## Calculated band gap and mean nearest-neighbour distance of films with (110) faces that contain tellurium

The band gap and mean nearest-neighbour distance of 16 films with (110) faces that contain tellurium were obtained from PBEsol calculations run in GPAW, and the results are tabulated here.

| crystal | crystal structure | film | band gap (eV) | mean nearest-neighbour distance (Å) |
|---|---|---|---|---|
| GaAgTe2(110) | I-42d | 4.4 Å | 1.82 | 2.579 |
| ZnTe(110) | zinc blende | 12.9 Å | 1.68 | 2.591 |
| BaSrTe2(110) | – | 9 Å, Ba at the surface | 1.48 | 3.289 |
| Zn5Te2S3(110) | – | 10 Å, Te at the surface | 1.24 | 2.324 |
| GaCuTe2(110) | I-42d | 4.2 Å | 1.23 | 2.525 |
| SrTe(110) | rock salt | 7.0 Å | 0.98 | 3.256 |
| MgTe2(110) | Pa-3 | 12.4 Å | 0.89 | 2.797 |
| Pb2TeS(110) | P4/mmm | 6.3 Å | 0.78 | 2.829 |
| SrPbTe2(110) | – | 9 Å, Pb at the surface | 0.76 | 3.124 |
| In2TeS(110) | Pmn2_1 | 7.8 Å | 0.76 | 2.697 |
| ScCoTe(110) | half-Heusler | 4.2 Å | 0.19 | 2.337 |
| SrZnTe2(110) | – | 9 Å, Zn at the surface | 0.18 | 2.893 |
| InPbTe2(110) | – | 13 Å, Pb at the surface | 0.00 | 3.053 |
| MnTe(110) | rock salt | 7.9 Å | 0.00 | 2.721 |
| Cd2TeSe(110) | – | 8 Å, Te at the surface | 0.00 | 2.775 |
| TiWTe8(110) | P422 | 9.1 Å | 0.00 | 2.784 |

- The mean nearest-neighbour distance and the band gap appeared unrelated across the table.
- The calculated mean nearest-neighbour distance was largest for BaSrTe2(110) (3.289 Å) and smallest for Zn5Te2S3(110) (2.324 Å).
- A pair with nearly equal mean nearest-neighbour distance was Zn5Te2S3(110), at 2.324 Å, and ScCoTe(110), at 2.337 Å. The band gap was 1.24 eV for the first and 0.19 eV for the second.